**Computed Poisson's ratio, elastic constant C11 and lattice parameter a across crystals with the fcc structure**

Below are 9 crystals with the fcc structure with their Poisson's ratio, elastic constant C11 and lattice parameter a, as calculated in VASP 6.6.1 with SCAN.

```
crystal	Poisson's ratio	C11 (GPa)	a (Å)
Ir	0.227	714.8	3.787
Ru	0.245	519.5	3.748
Rh	0.255	474.2	3.778
Ni	0.291	346.6	3.458
Zr	0.332	114.5	4.527
Ag	0.370	138.9	4.077
Al	0.371	108.6	4.005
Pd	0.401	227.7	3.894
Pt	0.443	345.4	3.896
```

The highest Poisson's ratio in the table belongs to Pt (0.443), the lowest Poisson's ratio to Ir (0.227). There is a rough trend that the Poisson's ratio is lower where the elastic constant C11 is higher. Pt and Zr do not follow this. The elastic constant C11 of Pt is higher (345.4 GPa versus 114.5 GPa), but its Poisson's ratio of 0.443 is higher than the 0.332 of Zr.